# Crystals that contain thulium, calculated volume per atom and density

Below are the calculated volume per atom and density of 14 crystals that contain thulium. All values were obtained with PBE in VASP.

| crystal | volume per atom (Å³) | density (g/cm³) |
|---|---|---|
| TmH3 (Cu3Au type) | 8.54 | 8.4 |
| LiTmH4 (Pmn2_1) | 9.91 | 5.0 |
| TmOsH (P4/mmm) | 13.83 | 14.4 |
| TmH (C2/m) | 14.27 | 9.9 |
| Tm2GeF2 (P1) | 18.35 | 8.1 |
| Li4TmGe (P1) | 19.68 | 3.8 |
| Li4TmGe (Pmmm) | 21.54 | 3.5 |
| Li3Tm (Cu3Au type) | 23.65 | 3.3 |
| Na4TmSb (F-43m) | 29.06 | 3.6 |
| Sr4TmSi (R-3m) | 41.98 | 3.6 |
| Sr4TmSi (Cmmm) | 48.54 | 3.1 |
| TmI4 (Cmmm) | 48.92 | 4.6 |
| Tm2I3 (P4/mmm) | 57.22 | 4.2 |
| TmI4 (C222) | 65.79 | 3.4 |

At 65.79 Å³, the volume per atom of TmI4 (C222) is the largest in the set. That of TmH3, 8.54 Å³, is the smallest. In most cases, a larger volume per atom goes with a lower density. TmI4 (Cmmm) and Li4TmGe (Pmmm) run against this tendency: TmI4 (Cmmm) has the larger volume per atom (48.92 Å³ against 21.54 Å³), yet its density is higher (4.6 g/cm³ against 3.5 g/cm³). For TmI4 (Cmmm) the volume per atom is the larger, yet the density is also the higher. This is explained by the mean atomic mass: 135 u for TmI4 (Cmmm), compared with 45 u for Li4TmGe (Pmmm). The tendency also fails for Tm2I3 relative to Li3Tm. With a larger volume per atom of 57.22 Å³ compared with 23.65 Å³, Tm2I3 nevertheless shows a higher density, 4.2 g/cm³ against 3.3 g/cm³. Although the atoms of Tm2I3 take up more room than those of Li3Tm, Tm2I3 has the higher density. Its atoms are heavier on average, 144 u against 47 u, and this accounts for the difference. The 3 crystals that contain iodine have a mean volume per atom of 57.31 Å³, the others one of 22.67 Å³.